## Calculated density of states near the Fermi level and defect formation energy of point defects in crystals that contain hafnium

For 8 point defects in crystals that contain hafnium we calculated the density of states near the Fermi level and defect formation energy with PBE in VASP 6.6.1, and the results are in the table below.

```
crystal,crystal structure,defect,DOS within 0.4 eV of the Fermi level (states/eV per atom),defect formation energy (eV)
HfTiC2,R-3m,"Ti-on-Hf antisite, cell of 28 atoms",0.16,0.32
ScHf3Al12,P4mm,"Sc-on-Hf antisite (site 2 of 3), cell of 32 atoms",0.28,-0.20
Hf2CN,C2/m,"Hf vacancy (site 2 of 3), cell of 23 atoms",0.30,6.09
HfTaNbC3,I4mm,"C vacancy (next to 1 Hf, 1 Nb and 4 Ta), cell of 29 atoms",0.31,0.46
Zr3HfN4,I4/mmm,"Zr-on-Hf antisite, cell of 32 atoms",0.33,-0.04
HfTiN,Cmmm,"N vacancy (next to 2 Hf and 4 Ti), cell of 23 atoms",0.59,4.00
HfPdBi,I4mm,"Hf-on-Bi antisite, cell of 27 atoms",0.62,-0.35
Hf2Ga,I4/mcm,"Ga-on-Hf antisite, cell of 24 atoms",0.86,1.92
```

We see no clear connection between the density of states near the Fermi level and the defect formation energy here.

Defects are treated as neutral throughout, and their energies are for atoms exchanged with the pure elements.